**Table of crystals of space group R3 that contain tin with computed formation energy and mean nearest-neighbour distance**

Here we have 11 crystals of space group R3 that contain tin. Their formation energy and mean nearest-neighbour distance were computed with PBEsol, using VASP.

```json
[
  {"crystal": "Mg2HfSnO6", "formation energy (eV/atom)": -2.725, "mean nearest-neighbour distance (Å)": 2.036},
  {"crystal": "HfZnGeSnO6", "formation energy (eV/atom)": -2.015, "mean nearest-neighbour distance (Å)": 2.055},
  {"crystal": "AlInGeSnO6", "formation energy (eV/atom)": -1.865, "mean nearest-neighbour distance (Å)": 1.963},
  {"crystal": "NaSn2BiO6", "formation energy (eV/atom)": -1.639, "mean nearest-neighbour distance (Å)": 2.117},
  {"crystal": "ZnSn2PbO6", "formation energy (eV/atom)": -1.494, "mean nearest-neighbour distance (Å)": 2.101},
  {"crystal": "InCuSn2O6", "formation energy (eV/atom)": -1.450, "mean nearest-neighbour distance (Å)": 2.038},
  {"crystal": "CuPdSn2", "formation energy (eV/atom)": -0.310, "mean nearest-neighbour distance (Å)": 2.622},
  {"crystal": "SnSbPS6", "formation energy (eV/atom)": -0.160, "mean nearest-neighbour distance (Å)": 2.332},
  {"crystal": "Ge7Sn5", "formation energy (eV/atom)": 0.048, "mean nearest-neighbour distance (Å)": 2.545},
  {"crystal": "Si14GeSn", "formation energy (eV/atom)": 0.144, "mean nearest-neighbour distance (Å)": 2.367},
  {"crystal": "Si7Sn", "formation energy (eV/atom)": 0.158, "mean nearest-neighbour distance (Å)": 2.379}
]
```

The formation energy and the mean nearest-neighbour distance tend to go up together: where the formation energy is higher, the mean nearest-neighbour distance is mostly larger as well. The tendency does not hold for Si14GeSn and CuPdSn2. The formation energy is 0.144 eV/atom for Si14GeSn and -0.310 eV/atom for CuPdSn2, while the mean nearest-neighbour distance is 2.367 Å and 2.622 Å respectively, so the mean nearest-neighbour distance of Si14GeSn is smaller. The same thing happens with InCuSn2O6 and NaSn2BiO6. Here InCuSn2O6 has the higher formation energy, -1.450 eV/atom against -1.639 eV/atom, yet its mean nearest-neighbour distance is smaller: 2.038 Å for InCuSn2O6 and 2.117 Å for NaSn2BiO6. Averaged over the 6 crystals that contain oxygen, the formation energy is -1.865 eV/atom, compared with -0.024 eV/atom for the rest.